# Crystals of space group I-4 and their minimum direct gaps

This section reports the minimum direct gaps of 11 crystals of space group I-4. The values were computed at the LDA level using GPAW. The crystal structures had been relaxed with PBEsol before these calculations. The column of mean atomic masses is derived from the formula, not from the calculations.

```
crystal,mean atomic mass (u),minimum direct gap (eV)
SiGeO4,27.45,4.7
BeSO4,17.51,7.1
GaInHgTe4,127.93,0.5
Ga2HgS4,66.90,1.6
BeSeO4,25.33,4.4
NaLi3H8N4,6.74,2.7
HfSi5N8,30.78,3.4
HgAl2Se4,81.49,1.4
ZnAl2Se4,62.18,2.1
KLi3H8N4,7.75,2.2
BeTeO4,33.43,3.0
```

- A higher mean atomic mass usually goes together with a smaller minimum direct gap in this table.
- The tendency does not hold for SiGeO4 and NaLi3H8N4: SiGeO4 has the higher mean atomic mass, 27.45 u against 6.74 u, but a larger minimum direct gap, 4.7 eV against 2.7 eV.
- HfSi5N8 and KLi3H8N4 form a second exception. HfSi5N8 has the higher mean atomic mass of the two, at 30.78 u against 7.75 u. Its minimum direct gap, however, is larger than that of KLi3H8N4, at 3.4 eV against 2.2 eV.